We calculated the densities of states near the Fermi level of 9 crystals that contain niobium with PBEsol, using GPAW, and list them in the following table. The mean atomic mass is not a calculated result but follows from the chemical formula.

| crystal | structure | DOS within 0.2 eV of the Fermi level (states/eV per atom) | mean atomic mass (u) |
|---|---|---|---|
| TaNb2P3 | I4/mmm | 0.765 | 76.61 |
| BaZrNbPbO6 | Pmmm | 0.308 | 62.47 |
| TiNbVMoSi4 | Pmm2 | 0.550 | 50.00 |
| NbCu | Cmcm | 0.789 | 78.23 |
| Ti2NbMo3 | Cmmm | 1.077 | 79.42 |
| Nb6InPb | Pm-3 | 1.482 | 109.93 |
| MgNbMo2 | P2/m | 0.741 | 77.28 |
| ScNbSi | Fmmm | 0.602 | 55.32 |
| Nb2MoN3 | P-6m2 | 0.373 | 53.96 |

Crystals with a higher mean atomic mass tend to have a higher density of states near the Fermi level as well. BaZrNbPbO6 runs against this trend: its mean atomic mass is higher than that of TiNbVMoSi4 (62.47 u against 50.00 u), yet its density of states near the Fermi level is lower (0.308 states/eV per atom against 0.550 states/eV per atom). Of all entries, Nb6InPb has the highest density of states near the Fermi level, at 1.482 states/eV per atom, and BaZrNbPbO6 the lowest density of states near the Fermi level, at 0.308 states/eV per atom.